## Results for crystals that contain oxygen: minimum direct gaps

Calculations with HSE06 in the unnamed code provided the minimum direct gaps of the 11 crystals that contain oxygen collected in the following table. The crystal structures used in these calculations had previously been relaxed with rVV10. The mean atomic mass given in the table is not a result of the calculations. It follows directly from the chemical formula.

| crystal | structure | mean atomic mass (u) | minimum direct gap (eV) |
|---|---|---|---|
| PbO | P4/nmm | 112 | 3.1 |
| SnO | Cmce | 67 | 2.4 |
| CdSnO2 | P4mm | 66 | 1.8 |
| ZnSn3O4 | P4mm | 61 | 2.4 |
| MgSn3O4 | P4mm | 56 | 2.5 |
| HfGe3Sn2O9 | P4mm | 52 | 3.5 |
| WMoO6 | Pm | 47 | 3.6 |
| ZnGeO2 | Pmma | 43 | 1.0 |
| Zn3GeO4 | R3m | 42 | 2.1 |
| CrMo3O12 | Pm | 33 | 2.6 |
| CrMoO6 | Pm | 30 | 2.7 |

The values of the minimum direct gap span the interval between 1.0 eV, found for ZnGeO2, and 3.6 eV, found for WMoO6. The mean atomic mass does not follow the minimum direct gap in any recognizable way across the crystals listed. On average, the minimum direct gap is 1.8 eV for the 3 crystals that contain zinc and 2.8 eV for the others.